### Calculated distance to the site's neighbours and change in volume per atom of yttrium-doped crystals

We calculated the distance to the site's neighbours and change in volume per atom of 10 yttrium-doped crystals at the PBE level with GPAW. The values are listed in the table below.

| crystal | crystal structure | defect | mean distance to neighbours (Å) | change in volume (%) |
|---|---|---|---|---|
| BaTi2As2O | P4/mmm | Y-doped, cell of 24 atoms | 3.7809 | −4.436 |
| LiSc2Ga2 | P4/mbm | Y-doped, cell of 30 atoms | 3.2772 | 1.497 |
| Li | bcc | Y-doped, cell of 54 atoms | 3.2008 | 1.067 |
| LaCu5 | P6/mmm | Y-doped, cell of 36 atoms | 3.1702 | −1.090 |
| BaCaSi4 | P2/m | Y-doped, cell of 24 atoms | 3.0834 | −3.731 |
| ScFe2 | cubic Laves | Y-doped, cell of 24 atoms | 2.9699 | 1.655 |
| La2O3 | P-3m1 | Y-doped, cell of 30 atoms | 2.4482 | −1.500 |
| CaF2 | fluorite | Y-doped, cell of 24 atoms | 2.3513 | 1.507 |
| CaCdF4 | P4/mmm | Y-doped, cell of 24 atoms | 2.2831 | 3.556 |
| Zn5CdO6 | P3m1 | Y-doped, cell of 36 atoms | 2.1778 | 2.718 |

Crystals with a larger change in volume per atom generally have a smaller distance to the site's neighbours, although the trend is not without exceptions. The trend does not hold for Y-doped LiSc2Ga2 and Y-doped BaCaSi4. The change in volume per atom is larger for Y-doped LiSc2Ga2 (1.497 %) than for Y-doped BaCaSi4 (−3.731 %), but the distance to the site's neighbours of Y-doped LiSc2Ga2, 3.2772 Å, is larger than the 3.0834 Å of Y-doped BaCaSi4. With a change in volume per atom of 1.497 % for Y-doped LiSc2Ga2 and 1.507 % for Y-doped CaF2, the two crystals are almost equal in this respect, but the distance to the site's neighbours is 3.2772 Å for Y-doped LiSc2Ga2 and 2.3513 Å for Y-doped CaF2.